**Table of elastic constant C12 and volume per atom for crystals that contain phosphorus**

For 19 crystals that contain phosphorus, the table gives the elastic constant C12 and volume per atom as calculated with MACE-MPA-0 in MACE.

| crystal | C12 (GPa) | volume per atom (Å³) |
|---|---|---|
| GaIn2Bi2P (I-4m2) | 28.23 | 32.7 |
| Sr2SnBiP2 (P4mm) | 37.34 | 30.2 |
| In4SbP3 (I-42m) | 49.92 | 28.7 |
| In3AsP2 (I-4m2) | 33.55 | 27.6 |
| In3B2Sb4P (R3m) | 28.79 | 26.6 |
| Ga3Sb2P (I-4m2) | 21.41 | 26.5 |
| Ga4In4As5P3 (P3m1) | 45.50 | 25.7 |
| Ga8As4P3N (R3m) | 48.49 | 21.0 |
| Sc2TlP3 (P-6m2) | 43.08 | 21.0 |
| Ga5AsP3N (R3m) | 61.26 | 19.5 |
| LaZnPO (R-3m) | 72.52 | 18.6 |
| InBP2 (R3m) | 42.11 | 18.3 |
| Ge3Sn3P2N6 (P-6) | 110.79 | 17.8 |
| ZrTaPC (P4/mmm) | 182.79 | 14.5 |
| Fe4P (Pm-3m) | 42.81 | 13.7 |
| Al2Ga2PN3 (P3m1) | 82.65 | 13.0 |
| Sr2SbPO6 (Fm-3m) | 98.85 | 12.9 |
| AlBPN (P3m1) | 83.77 | 11.7 |
| Al2B4PN5 (P3m1) | 165.68 | 8.9 |

Of all crystals in the table, GaIn2Bi2P has the largest volume per atom (32.7 Å³) and Al2B4PN5 the smallest (8.9 Å³). The table shows a tendency for elastic constant C12 to fall where volume per atom rises. One departure is seen for In4SbP3, whose volume per atom of 28.7 Å³ is larger than the 18.3 Å³ of InBP2, while its elastic constant C12 of 49.92 GPa is higher than the 42.11 GPa of InBP2. We see the same break for Ga5AsP3N compared with Fe4P. The volume per atom of Ga5AsP3N is larger, at 19.5 Å³ against 13.7 Å³ for Fe4P, while its elastic constant C12 is higher, at 61.26 GPa against 42.81 GPa. For the 3 crystals that contain aluminium, the mean volume per atom is 11.2 Å³. For all others it is 22.2 Å³.

The calculations do not establish that each crystal can be made, and a few of them exist only on paper.